Calculated mean nearest-neighbour distance, minimum direct gap and electron affinity of films that contain beryllium

Here are 18 films that contain beryllium, each with its mean nearest-neighbour distance, minimum direct gap and electron affinity as calculated with PBEsol in VASP.

| crystal | crystal structure | film | mean nearest-neighbour distance (Å) | minimum direct gap (eV) | electron affinity (eV) |
|---|---|---|---|---|---|
| BeF2(10-11) | P6_222 | 10.0 Å | 1.5064 | 6.15 | 2.72 |
| BeO(001) | P4_2/mnm | 5.4 Å | 1.5589 | 5.36 | 1.74 |
| LiBeBO3(010) | P-1 | 4.0 Å | 1.4889 | 4.47 | 1.56 |
| MgBeO2(11-20) | P3m1 | 10.5 Å | 1.6801 | 3.52 | 1.77 |
| BeSe(110) | zinc blende | 7.3 Å | 2.1710 | 3.02 | 3.60 |
| Mg2ZnBeO4(110) | – | 8 Å, Be at the surface | 1.9377 | 2.99 | 3.04 |
| MgBeSe2(11-20) | P3m1 | 11.6 Å | 2.2868 | 2.86 | 2.90 |
| Zn2BeSeS2(11-20) | P3m1 | 7.5 Å | 2.1926 | 2.65 | 3.29 |
| ZnBe3O4(110) | Amm2 | 6.4 Å | 1.6047 | 2.50 | 3.59 |
| Be4CdSe2S3(11-20) | R3m | 5.4 Å | 2.1101 | 2.35 | 3.90 |
| ZnBeCdSe3(11-20) | P3m1 | 5.9 Å | 2.3289 | 2.04 | 3.85 |
| Be3Te2Se(110) | – | 12 Å, Se at the surface | 2.3160 | 1.99 | 3.65 |
| Be3Te2S(110) | – | 12 Å, S at the surface | 2.2565 | 1.75 | 3.61 |
| Be3HgSe2S2(11-20) | R3m | 9.1 Å | 2.1690 | 1.48 | 3.93 |
| NaBeAs(11-20) | P6_3/mmc | 5.7 Å | 2.3559 | 1.26 | 3.26 |
| BeSiAs2(110) | I-42d | 11.3 Å | 2.2583 | 1.02 | 4.83 |
| BeSiP2(11-20) | R3m | 7.2 Å | 2.1448 | 0.86 | 5.05 |
| Mg4Be2Ge3(111) | – | 11 Å, Be at the surface | 2.6807 | 0.64 | 4.60 |

The range of electron affinity runs from 1.56 eV for LiBeBO3(010) up to 5.05 eV for BeSiP2(11-20). As a rule, a larger minimum direct gap comes with a smaller electron affinity here, with some exceptions. The tendency does not hold for Be4CdSe2S3(11-20) and NaBeAs(11-20). With 2.35 eV, Be4CdSe2S3(11-20) has a larger minimum direct gap than NaBeAs(11-20) (1.26 eV), while its electron affinity, 3.90 eV, is larger than that of NaBeAs(11-20) (3.26 eV). Averaged over the 5 crystals that contain oxygen, the electron affinity is 2.34 eV. For the others it is 3.78 eV.